Values of mean nearest-neighbour distance, formation energy and band gap for 12 crystals of space group P-62m that contain sulfur. They were calculated in VASP 6.6.1 with r2SCAN.

| crystal | mean nearest-neighbour distance (Å) | formation energy (eV/atom) | band gap (eV) |
|---|---|---|---|
| K5LiS3 | 2.81 | -1.167 | 2.083 |
| CsKS2 | 2.72 | -1.114 | 1.927 |
| K5NaS3 | 2.96 | -1.084 | 1.888 |
| CsS | 2.80 | -1.134 | 1.878 |
| KS | 2.65 | -1.121 | 1.824 |
| K5AgS3 | 2.88 | -0.977 | 1.531 |
| K5CuS3 | 2.77 | -1.002 | 0.853 |
| Na2V3TeS6 | 2.45 | -1.105 | 0.000 |
| Zr6FeS2 | 2.69 | -0.768 | 0.000 |
| V3Ag2TeS6 | 2.40 | -0.841 | 0.000 |
| V3Cu2TeS6 | 2.33 | -0.785 | 0.000 |
| V3Au2TeS6 | 2.38 | -0.781 | 0.000 |

For formation energy, the top value is -0.768 eV/atom, for Zr6FeS2. The bottom value is -1.167 eV/atom, for K5LiS3. A larger band gap mostly goes with a lower formation energy in this table. K5AgS3 goes against this: its band gap is larger than that of Na2V3TeS6 (1.531 eV against 0.000 eV), yet its formation energy is higher (-0.977 eV/atom against -1.105 eV/atom). CsKS2 against CsS is likewise an exception. Band gap: 1.927 eV for CsKS2, 1.878 eV for CsS. Formation energy: -1.114 eV/atom for CsKS2, -1.134 eV/atom for CsS. So CsKS2 has the larger band gap but the higher formation energy. Split the table by whether the crystals contain potassium. The 6 that do have a mean formation energy of -1.078 eV/atom. The others average -0.902 eV/atom. For V3Cu2TeS6 -0.785 eV/atom, V3Ag2TeS6 -0.841 eV/atom, V3Au2TeS6 -0.781 eV/atom, only one element differs, going down its group. The formation energy is not monotonic along the series.